The following density of states near the Fermi level and mean nearest-neighbour distance of 9 crystals of space group R-3m come from calculations I ran in SIESTA 5.4.2 with vdW-DF-cx. Note on the table: the mean atomic mass is taken from the formula and is not a calculated quantity.

| crystal | DOS within 0.2 eV of the Fermi level (states/eV per atom) | mean nearest-neighbour distance (Å) | mean atomic mass (u) |
|---|---|---|---|
| GaInBi2 | 0.61 | 3.0174 | 150.63 |
| GaInSb2 | 0.60 | 2.9330 | 107.02 |
| GaInAs2 | 0.57 | 2.7407 | 83.60 |
| GaInP2 | 0.56 | 2.6370 | 61.62 |
| LiCu | 0.32 | 2.5844 | 35.24 |
| Ca2O | 0.41 | 2.4447 | 32.05 |
| Ca2N | 0.28 | 2.4103 | 31.39 |
| NiRuSi4 | 0.35 | 2.3684 | 45.35 |
| Hf3TiN4 | 0.31 | 2.2207 | 79.92 |

The density of states near the Fermi level ranges from 0.28 states/eV per atom for Ca2N to 0.61 states/eV per atom for GaInBi2. Where the density of states near the Fermi level is higher, the mean nearest-neighbour distance tends to be larger too. Ca2O goes against this. Its density of states near the Fermi level is higher than that of LiCu (0.41 states/eV per atom against 0.32 states/eV per atom), yet its mean nearest-neighbour distance is smaller (2.4447 Å against 2.5844 Å).